### Calculated electron affinity and band gap of films with (010) faces

Listed in the table are the electron affinity and band gap of 12 films with (010) faces, computed with WC using the GPAW code. Keep in mind that a different method, r2SCAN, was used to relax the crystal structures before these calculations were done.

```
crystal,crystal structure,film,electron affinity (eV),band gap (eV)
GaIn2SbAs2(010),Imm2,6.4 Å,4.32,0.236
GaIn2P3(010),Imm2,6.1 Å,4.39,0.659
ZrGeO4(010),P2_1/c,4.7 Å,4.57,2.925
SiGeO4(010),Cmmm,9.2 Å,5.38,2.163
CuAsS(010),Pnma,5.6 Å,4.00,0.897
Ga3AsN2(010),Cmc2_1,8.9 Å,4.03,1.217
Tl3AsSe2S(010),Cm,4.8 Å,2.52,1.923
Al4CO4(010),Cmc2_1,8.6 Å,4.94,0.577
Al2SiGeO7(010),Cm,11.8 Å,4.08,2.982
Si4GeSn(010),Imm2,"6.0 Å, H-capped",3.23,0.922
Ge2BiSbTe5(010),Cm,12.1 Å,3.88,0.658
Li5AlO4(010),Pmmn,9.6 Å,1.51,3.267
```

At one end of the range is Li5AlO4(010), whose band gap is largest in the table at 3.267 eV, and at the other end is GaIn2SbAs2(010), whose band gap is smallest, at 0.236 eV. There is no obvious tendency connecting electron affinity and band gap in this table, so one cannot be used to guess the other.

Averaged over the 5 crystals that contain oxygen, the band gap is 2.383 eV. For the remaining crystals the average is 0.930 eV. Compare Ga3AsN2(010) and Al2SiGeO7(010). Their electron affinity is very similar, 4.03 eV against 4.08 eV, while the band gap is 1.217 eV for Ga3AsN2(010) and 2.982 eV for Al2SiGeO7(010).